**Calculated electron affinity, ionisation energy and band gap for films that contain silicon**

We calculated the electron affinity, ionisation energy and band gap of 10 films that contain silicon with PBE, using SIESTA. The table shows the results.

| crystal | crystal structure | film | electron affinity (eV) | ionisation energy (eV) | band gap (eV) |
|---|---|---|---|---|---|
| SnGeSiC(11-20) | P3m1 | 7.5 Å | 4.3 | 4.5 | 0.21 |
| Si2C(110) | Imma | 6.4 Å | 4.7 | 4.9 | 0.21 |
| SiGe(100) | Pnma | 13.1 Å, H-capped | 3.8 | 4.3 | 0.55 |
| ZrSiC2(11-20) | R3m | 6.6 Å | 2.6 | 3.3 | 0.69 |
| Si2Ge3Sn(010) | Imm2 | 6.1 Å, H-capped | 3.3 | 4.3 | 0.99 |
| ZnSiN2(11-20) | P3m1 | 9.2 Å | 4.0 | 5.1 | 1.11 |
| SiGe5(010) | Imm2 | 6.0 Å, H-capped | 3.3 | 4.7 | 1.36 |
| MgSiN2(010) | Pna2_1 | 6.5 Å | 2.6 | 5.3 | 2.69 |
| LiSiNO(100) | Pca2_1 | 10.5 Å | 2.4 | 6.0 | 3.56 |
| LiSi2N3(110) | Cmc2_1 | 13.8 Å | 1.8 | 5.5 | 3.66 |

Among these crystals, the electron affinity is largest for Si2C(110) (4.7 eV) and smallest for LiSi2N3(110) (1.8 eV). The electron affinity and the band gap tend to move in opposite directions: a larger electron affinity usually goes with a smaller band gap. The tendency does not hold for ZnSiN2(11-20) and ZrSiC2(11-20). Although the electron affinity of ZnSiN2(11-20) is larger (4.0 eV against 2.6 eV), its band gap is larger (1.11 eV against 0.69 eV). Taking the 4 crystals that contain nitrogen separately, their mean electron affinity is 2.7 eV, compared with 3.7 eV for the remaining crystals.